Crystals of space group P6/mmm compared by density and lattice parameter a

Calculated values of density and lattice parameter a are tabulated for 7 crystals of space group P6/mmm. The method is EAM and the program LAMMPS.

```
crystal,density (g/cm³),a (Å)
Zr,6.5,5.13
AlNi,5.2,4.91
Nb,8.3,4.85
ZrTi2,5.3,4.79
Ag,10.1,4.69
Cu2W,12.6,4.25
TaCu2,12.4,4.25
```

The density ranges from 5.2 g/cm³ for AlNi to 12.6 g/cm³ for Cu2W. The density tends to fall as the lattice parameter a rises. Zr and AlNi go against this: Zr has the larger lattice parameter a (5.13 Å against 4.91 Å), yet its density is higher (6.5 g/cm³ against 5.2 g/cm³).